For 9 crystals of space group P3m1 that contain sulfur, the elastic constant C13 and maximum zone-centre phonon frequency without LO shift were calculated with PET-OMat-S+D3(BJ), using UPET. The values are collected below. The mean atomic mass needs no calculation of the crystal. It is fixed by the chemical formula.

```
crystal	C13 (GPa)	max. phonon at Γ, no LO shift (cm⁻¹)	mean atomic mass (u)
Ga2AgSbS5	18.7	409.4	58.82
In8Te4Se3S	13.6	230.6	106.12
GaInS2	10.6	329.5	62.17
Cd3HgSeS3	40.2	289.0	89.12
TiSnSe2S2	13.5	337.9	64.77
Zr3SnSe7S	14.1	307.2	81.44
TiSn2Se5S	16.6	320.9	79.13
HfTiS4	12.7	354.6	59.10
Ga4Te3S	7.8	287.8	86.72
```

The highest elastic constant C13 in the set belongs to Cd3HgSeS3 at 40.2 GPa, the lowest to Ga4Te3S at 7.8 GPa. In this table the elastic constant C13 and the mean atomic mass show no clear relation. For In8Te4Se3S the elastic constant C13 is 13.6 GPa and the mean atomic mass 106.12 u. For TiSnSe2S2 the elastic constant C13 is about the same, 13.5 GPa, but the mean atomic mass is 64.77 u.

These calculations say nothing about whether each crystal can be made, and some of them exist only on paper.